The table lists the surface energy and band gap of 11 films that contain arsenic, all calculated with PBEsol in VASP 6.6.1.

```
crystal,crystal structure,film,surface energy (J/m²),band gap (eV)
Ta2As3P(010),Cm,10.0 Å,1.925,0.000
Fe2As(100),P4/nmm,7.1 Å,1.757,0.000
CoCuSbAs(11-20),P3m1,7.6 Å,0.940,0.000
SrPdAs(11-20),P6_3/mmc,4.2 Å,1.040,0.000
B3SbAs2(010),Imm2,15.7 Å,1.701,0.000
Al2B2SbAs3(010),Cm,7.4 Å,0.680,0.381
Al2Ga2SbAsP2(010),Cm,8.0 Å,0.695,0.949
In6AsP5(010),Cm,12.5 Å,0.683,0.949
In3As2P(100),Imm2,8.5 Å,0.574,0.980
Ga2SbAs(11-20),R3m,4.2 Å,0.473,1.179
GaAlAs2(11-20),R3m,4.0 Å,0.621,1.653
```

Of the crystals in the table, Ta2As3P(010) has the highest surface energy, at 1.925 J/m², while Ga2SbAs(11-20) has the lowest, at 0.473 J/m². On the whole, the surface energy is lower where the band gap is larger, although the rule is not strict.

One exception is Al2Ga2SbAsP2(010), which has a larger band gap than Al2B2SbAs3(010) (0.949 eV against 0.381 eV) but a higher surface energy (0.695 J/m² against 0.680 J/m²). The mean surface energy is 0.596 J/m² for the 3 crystals that contain gallium and 1.163 J/m² for those that do not.